### Crystals that contain iridium: density of states near the Fermi level and volume per atom

Listed: density of states near the Fermi level and volume per atom of 9 crystals that contain iridium, computed with rev-vdW-DF2 in VASP. The mean atomic mass is not a calculated result. It follows from the formula.

| crystal | DOS within 0.2 eV of the Fermi level (states/eV per atom) | volume per atom (Å³) | mean atomic mass (u) |
|---|---|---|---|
| Al3NiCuIr (P4mm) | 0.2 | 12.890 | 65.90 |
| CoIrAs2O6 (P4mm) | 0.5 | 11.545 | 49.70 |
| IrRu2 (CdI2 type) | 1.0 | 13.826 | 131.45 |
| IrTe2 (CdI2 type) | 0.6 | 24.616 | 149.14 |
| Ni2Ir2SiGe (P4mm) | 0.9 | 12.941 | 100.42 |
| Sc2CoIrO6 (P4mm) | 0.4 | 11.557 | 43.71 |
| NiIrSiGe (Pm) | 0.4 | 14.081 | 87.91 |
| IrRu (WC type) | 0.9 | 13.945 | 146.64 |
| NiIrSi2 (Pmc2_1) | 0.3 | 13.299 | 76.77 |

A higher mean atomic mass mostly goes with a larger volume per atom here. Compare IrRu2 (mean atomic mass 131.45 u, volume per atom 13.826 Å³) with NiIrSiGe (mean atomic mass 87.91 u, volume per atom 14.081 Å³). IrRu2 has the higher mean atomic mass, yet the smaller volume per atom.